On the elastic constant C12, longitudinal speed of sound and lattice parameter a of crystals of space group I-4m2 that contain phosphorus

For 10 crystals of space group I-4m2 that contain phosphorus, the table gives the elastic constant C12, longitudinal speed of sound and lattice parameter a as calculated with GFN1-xTB in tblite 0.8.0.

```
crystal,C12 (GPa),longitudinal speed of sound (km/s),a (Å)
B5SbAs2P2,38.0,8.0,3.3414
AlIn2AsP2,40.7,4.7,4.1626
Al2InAs2P,40.7,4.6,4.0648
B3PN2,54.9,13.4,2.8049
Al3As2P,32.1,5.7,3.9363
Ga3As2P,27.8,4.7,4.0522
GaIn2AsP2,36.2,4.5,4.1397
Ga3AsP2,29.0,5.2,4.0233
AlGa2P3,29.8,6.1,3.9747
AlGa2AsP2,28.9,5.5,4.0019
```

- A higher longitudinal speed of sound is, for the most part, accompanied by a smaller lattice parameter a.
- AlIn2AsP2 and Al2InAs2P depart from this pattern. The longitudinal speed of sound is higher for AlIn2AsP2 (4.7 km/s) than for Al2InAs2P (4.6 km/s), yet the lattice parameter a of AlIn2AsP2, at 4.1626 Å, is larger than the 4.0648 Å found for Al2InAs2P.
- A mean longitudinal speed of sound of 4.6 km/s is found for the 3 crystals that contain indium, compared with 6.9 km/s for the rest.